Calculated defect formation energy and density of states near the Fermi level of point defects in crystals that contain thorium

For 6 point defects in crystals that contain thorium, the defect formation energy and density of states near the Fermi level given below were obtained from r2SCAN+rVV10 calculations carried out in the unnamed plane-wave code.

| crystal | crystal structure | defect | defect formation energy (eV) | DOS within 0.4 eV of the Fermi level (states/eV per atom) |
|---|---|---|---|---|
| ThGa | Pnma | N interstitial, cell of 33 atoms | -2.51 | 0.7 |
| ThNi2 | cubic Laves | Th vacancy, cell of 23 atoms | -1.21 | 0.7 |
| ThCu2 | P6/mmm | Ar interstitial, cell of 37 atoms | 5.70 | 0.6 |
| Th2SiGe | Pmc2_1 | Ge interstitial, cell of 33 atoms | 1.99 | 0.6 |
| ThCoSi3 | I4mm | Th-on-Co antisite, cell of 25 atoms | 7.45 | 0.5 |
| ThSc3As4 | Pm-3m | Sc vacancy, cell of 31 atoms | 4.16 | 0.2 |

With 7.45 eV, the Th-on-Co antisite in ThCoSi3 has the highest defect formation energy of all entries, whereas the defect formation energy of the N interstitial in ThGa, -2.51 eV, is the lowest. A higher defect formation energy is, for most entries, accompanied by a lower density of states near the Fermi level. The Ar interstitial in ThCu2 and the Sc vacancy in ThSc3As4 run counter to this tendency. With 5.70 eV, the Ar interstitial in ThCu2 has a higher defect formation energy than the Sc vacancy in ThSc3As4 with 4.16 eV, but a higher density of states near the Fermi level: 0.6 states/eV per atom compared with 0.2 states/eV per atom. Only neutral defects are treated, and their energies assume that atoms are exchanged with the pure elements.